# Computed mean nearest-neighbour distance and density of crystals of three elements

For 16 crystals of three elements I computed mean nearest-neighbour distance and density at the PET-MAD-S 1.6 level in UPET 0.3.1. The table gives the values.

| crystal | structure | mean nearest-neighbour distance (Å) | density (g/cm³) |
|---|---|---|---|
| Al2NiCu | P4/mmm | 2.50 | 5.966 |
| RbReO4 | I4_1/a | 1.92 | 5.023 |
| Ti3GeO8 | P2 | 1.88 | 4.792 |
| Hf4Co7Ge6 | Im-3m | 2.49 | 11.021 |
| Na6PN | P-6m2 | 2.63 | 1.933 |
| GaAlN2 | Cm | 1.91 | 4.750 |
| ZrZnH6 | R-3m | 1.85 | 5.028 |
| CuAgSn8 | C222 | 2.79 | 7.478 |
| Si5GeC4 | R3m | 1.93 | 3.429 |
| Cs2ZrCl6 | Fm-3m | 2.75 | 3.274 |
| TiWO4 | Pmmm | 1.96 | 7.550 |
| LaScO3 | R-3c | 2.14 | 5.821 |
| K3TeF | Pm-3m | 2.83 | 3.061 |
| ZrTiSe4 | P-4m2 | 2.59 | 5.418 |
| Rb2BrCl | P4/mmm | 3.48 | 3.603 |
| CdHg2S3 | P3m1 | 2.56 | 6.522 |

Of all the crystals, Rb2BrCl has the largest mean nearest-neighbour distance, at 3.48 Å, and ZrZnH6 has the smallest, at 1.85 Å. In this table, knowing the density of a crystal tells me little about its mean nearest-neighbour distance. Although the density of CuAgSn8 (7.478 g/cm³) is close to that of TiWO4 (7.550 g/cm³), their mean nearest-neighbour distances differ clearly, at 2.79 Å and 1.96 Å.